### Crystals of space group R3m and their calculated density and minimum direct gap

We consider 9 crystals of space group R3m. Their density and minimum direct gap, given in the table, are results of PBE calculations carried out in SIESTA. It should be kept in mind that the mean atomic mass follows from the formula alone and is not a computed result.

\begin{tabular}{lrrr}
\hline
crystal & density (g/cm³) & minimum direct gap (eV) & mean atomic mass (u) \\
\hline
MgSiN2 & 2.97 & 1.3 & 20.10 \\
Si4Ge & 2.87 & 1.1 & 36.99 \\
Si4Sn & 3.25 & 0.2 & 46.21 \\
Al3Ga2As3P2 & 3.68 & 1.0 & 50.71 \\
Al3InSb2P2 & 3.85 & 0.4 & 62.65 \\
SrCaTeS & 3.94 & 2.5 & 71.84 \\
Cd7Se2S5 & 4.77 & 0.7 & 78.94 \\
LaInTeS & 5.14 & 1.8 & 103.35 \\
HgPb3Te4 & 6.08 & 0.8 & 166.57 \\
\hline
\end{tabular}

On the whole, crystals with a higher density also have a higher mean atomic mass. Consider, as a counterexample, MgSiN2 and Si4Ge. The density is 2.97 g/cm³ for MgSiN2 and 2.87 g/cm³ for Si4Ge, whereas the mean atomic mass is 20.10 u and 36.99 u, so the mean atomic mass of MgSiN2 is lower despite its higher density. Although the atoms of Si4Ge are heavier than those of MgSiN2, Si4Ge has the lower density. This follows from the volume per atom, which is 21.418 Å³ for Si4Ge and only 11.238 Å³ for MgSiN2. The larger volume more than offsets the greater mass. The mean density is 3.03 g/cm³ among the 3 crystals that contain silicon and 4.58 g/cm³ among the rest. The highest density in the table belongs to HgPb3Te4 (6.08 g/cm³), the lowest to Si4Ge (2.87 g/cm³).